### Band gaps of crystals that contain germanium

HSE06@PBE calculations in GPAW 26.7.0 gave the band gaps listed here for 9 crystals that contain germanium. All structures had been relaxed with PBE first. No calculation is needed for the mean atomic mass: the formula gives it.

```
crystal	structure	mean atomic mass (u)	band gap (eV)
ZrGeTe4	Cmc2_1	112.4	0.901
Ag2GePbSe4	I-4	101.4	1.100
SiGe2Sn	I-42d	73.0	0.683
HfGe5N8	F-43m	46.7	2.535
SiGeSn2O8	C2/m	38.8	2.891
HfSi2GeO8	Cm	36.3	4.824
SiGe2SnO8	P2/m	35.0	3.206
Mg4SiGe	R-3m	33.0	0.588
Si11Ge	Cm	31.8	1.154
```

The band gap is largest for HfSi2GeO8, at 4.824 eV, and smallest for Mg4SiGe, at 0.588 eV. In this table, band gap and mean atomic mass show no clear relation.